## Effective electron mass and band gap for a set of crystals that contain germanium

We consider here 6 crystals that contain germanium, whose effective electron mass and band gap were computed with PBEsol in VASP and are listed in the table that follows. The geometries used here are those obtained from an earlier relaxation with rVV10. Unlike the other columns, the mean atomic mass is fixed by the formula alone and was not calculated.

| crystal | structure | electron mass (mₑ) | mean atomic mass (u) | band gap (eV) |
|---|---|---|---|---|
| Sc2Ge2O5 | P-3m1 | 0.6 | 35.0 | 0.92 |
| Sc2Ge2Te5 | P-3m1 | 0.5 | 97.0 | 0.68 |
| Y2Ge2O5 | P-3m1 | 0.4 | 44.8 | 0.60 |
| Lu2Ge2O5 | P-3m1 | 0.3 | 63.9 | 0.67 |
| Y2Ge2Te5 | P-3m1 | 0.2 | 106.8 | 0.86 |
| GeBi3SbTe7 | P3m1 | 0.1 | 142.9 | 0.33 |

In most cases, the crystal with the larger effective electron mass of a given pair is the one with the lower mean atomic mass. Compare Sc2Ge2Te5 with Y2Ge2O5: the effective electron mass is larger for Sc2Ge2Te5 (0.5 mₑ, against 0.4 mₑ), whereas the mean atomic mass is higher (97.0 u, against 44.8 u). Of the crystals in the table, Sc2Ge2O5 has the largest effective electron mass, at 0.6 mₑ, and GeBi3SbTe7 the smallest, at 0.1 mₑ. If one separates the 3 crystals that contain tellurium from the others, the mean effective electron mass is 0.3 mₑ in the first group and 0.4 mₑ in the second.